Listed below are 7 crystals of two elements with their Fermi velocity, density of states near the Fermi level and c-axis product of resistivity and mean free path, all calculated in FLEUR MaX-R8.1 with WC. Relaxation of the crystal structures was done first, with PBEsol.

| crystal | mean Fermi velocity (×10⁵ m/s) | DOS within 0.2 eV of the Fermi level (states/eV per atom) | c-axis product of resistivity and mean free path (×10⁻¹⁶ Ω m²) |
|---|---|---|---|
| MoC (WC type) | 5.769 | 0.2 | 18.5 |
| MoP (WC type) | 6.259 | 0.4 | 9.0 |
| TiAl (P4/mmm) | 3.742 | 0.9 | 10.2 |
| AlAg (R-3m) | 9.398 | 0.3 | 11.9 |
| CuMo (P4/mmm) | 5.778 | 0.7 | 12.1 |
| CuIr (P4/mmm) | 3.526 | 1.5 | 5.3 |
| ZrH2 (I4/mmm) | 4.545 | 0.2 | 17.8 |

MoC has the largest c-axis product of resistivity and mean free path in the table (18.5 ×10⁻¹⁶ Ω m²). The smallest belongs to CuIr (5.3 ×10⁻¹⁶ Ω m²). Crystals with a higher density of states near the Fermi level tend to have a smaller c-axis product of resistivity and mean free path, though not in every case. TiAl runs against this: its density of states near the Fermi level is higher than that of MoP (0.9 states/eV per atom against 0.4 states/eV per atom), yet its c-axis product of resistivity and mean free path is larger (10.2 ×10⁻¹⁶ Ω m² against 9.0 ×10⁻¹⁶ Ω m²).